### Comparison of density, minimum direct gap and volume per atom across crystals that contain silicon

The table below lists the density, minimum direct gap and volume per atom of 10 crystals that contain silicon, as calculated with PBE+D3 in CP2K.

| crystal | density (g/cm³) | minimum direct gap (eV) | volume per atom (Å³) |
|---|---|---|---|
| Al2SiO5 (P-1) | 3.61 | 5.700 | 9.33 |
| SiO2 (R32) | 2.07 | 5.634 | 16.03 |
| Si3GeO8 (C2) | 2.82 | 4.640 | 13.98 |
| SiSnC2 (P6_3mc) | 5.33 | 2.984 | 13.31 |
| In2Si2O7 (C2/m) | 4.87 | 2.643 | 12.33 |
| Si7SnC8 (P3m1) | 3.86 | 2.627 | 11.06 |
| Si5SnC6 (P3m1) | 4.06 | 2.478 | 11.29 |
| SiO2 (fluorite) | 4.17 | 2.071 | 7.97 |
| SnSiO4 (Cmmm) | 5.71 | 1.633 | 10.21 |
| Cd4SiSnO8 (F-43m) | 6.48 | 0.447 | 13.27 |

Crystals with a higher density are generally found to have a smaller minimum direct gap, although the trend is not followed in every case. Exceptions do occur. For SiSnC2, a density of 5.33 g/cm³ is found together with a minimum direct gap of 2.984 eV, and for Si5SnC6, a density of 4.06 g/cm³ together with a minimum direct gap of 2.478 eV. Thus SiSnC2 has the higher density, but its minimum direct gap is larger. The table may be divided into the 5 crystals that contain tin and the others. The mean minimum direct gap is 2.034 eV in the first group and 4.138 eV in the second.